### Crystals that contain tungsten: minimum direct gap and effective hole mass

The table below gives the minimum direct gap and effective hole mass of 6 crystals that contain tungsten. I calculated all values with LDA (VWN) in FLEUR. The crystal structures were relaxed beforehand with a different method, PBE+D3(BJ).

| crystal | minimum direct gap (eV) | hole mass (mₑ) |
|---|---|---|
| WMoO4 (P-6m2) | 1.3 | 0.48 |
| WS2 (R3m) | 1.9 | 0.62 |
| WS2 (P6_3/mmc) | 1.8 | 0.63 |
| WMoS4 (P-6m2) | 1.6 | 0.67 |
| WSeS (P6_3mc) | 1.7 | 0.71 |
| WSeS (P-3m1) | 1.7 | 0.76 |

No clear trend links the effective hole masses in the table to the minimum direct gaps. Of the crystals in the table, WS2 (R3m) has the largest minimum direct gap (1.9 eV) and WMoO4 the smallest (1.3 eV).